Using the unnamed code with r2SCAN+D3(BJ), the lattice parameter a and minimum direct gap were calculated for 6 crystals of space group P4mm. The table shows the results.

| crystal | a (Å) | minimum direct gap (eV) |
|---|---|---|
| Cu2Bi2SeSO2 | 3.872 | 0.873 |
| CdSnO2 | 3.875 | 1.276 |
| MgSnO2 | 3.813 | 2.514 |
| BaTiO3 | 3.965 | 2.660 |
| BaSrTi2O6 | 3.932 | 2.680 |
| KNbO3 | 3.969 | 2.906 |

In most cases, a crystal with a larger lattice parameter a also has a larger minimum direct gap. Compare Cu2Bi2SeSO2 with MgSnO2. The lattice parameter a of Cu2Bi2SeSO2 is larger (3.872 Å against 3.813 Å), while its minimum direct gap is smaller (0.873 eV against 2.514 eV). Looking at the minimum direct gap column, the largest value belongs to KNbO3 (2.906 eV) and the smallest to Cu2Bi2SeSO2 (0.873 eV).